### Films with (11-20) faces that contain sulfur: ionisation energy and electron affinity

Below are 7 films with (11-20) faces that contain sulfur. The ionisation energy and electron affinity in the table come from LDA calculations run in SIESTA 5.4.2. These runs start from structures that had already been relaxed with PBEsol.

```
crystal           crystal structure   film  ionisation energy (eV)  electron affinity (eV)
LiNbS2(11-20)              P6_3/mmc  8.3 Å                     4.2                    4.19
Ge3TeSeS(11-20)                P3m1  7.9 Å                     4.9                    4.22
InTlS2(11-20)              P6_3/mmc  7.7 Å                     5.5                    4.18
CdHgTeS(11-20)                  R3m  6.6 Å                     5.6                    4.35
Zn2SeS(11-20)                   R3m  7.8 Å                     6.0                    3.54
ZnCdSeS(11-20)                 P3m1  8.0 Å                     6.0                    4.00
Zn3BeSeS3(11-20)                R3m  5.6 Å                     6.1                    3.92
```

Zn3BeSeS3(11-20) has the highest ionisation energy in the table at 6.1 eV, and LiNbS2(11-20) the lowest ionisation energy at 4.2 eV. There is a tendency for the electron affinity to be smaller where the ionisation energy is higher. CdHgTeS(11-20) has a higher ionisation energy than LiNbS2(11-20) (5.6 eV vs. 4.2 eV), yet the electron affinity of CdHgTeS(11-20) is larger: 4.35 eV vs. 4.19 eV. Averaged over the 3 entries that contain zinc, the ionisation energy is 6.0 eV. The remaining crystals average 5.0 eV.